**Crystals that contain silicon: calculated elastic constant C33 and bulk modulus**

The table below lists the elastic constant C33 and bulk modulus of 7 crystals that contain silicon, which I calculated with PBE+D3(BJ) in GPAW 26.7.0. The mean atomic mass did not need a calculation and simply followed from the chemical formula.

```
crystal	structure	mean atomic mass (u)	C33 (GPa)	bulk modulus (GPa)
ZnSiN2	R3m	30	368.78	182
MgSiN2	R3m	20	367.63	164
HfSiSe	P4/nmm	95	149.97	122
SiS2	I-42d	31	55.81	31
Si2CO2	I-4m2	20	46.43	73
SiSeS	P3m1	46	37.76	45
Si4GeC7	P-6	22	36.67	104
```

The lowest elastic constant C33 belonged to Si4GeC7 (36.67 GPa) and the highest elastic constant C33 to ZnSiN2 (368.78 GPa). There was a general tendency for a higher elastic constant C33 to go with a higher bulk modulus. SiS2 and Si4GeC7 did not fit this. The elastic constant C33 of SiS2 was higher (55.81 GPa against 36.67 GPa), but its bulk modulus was lower, 31 GPa against 104 GPa.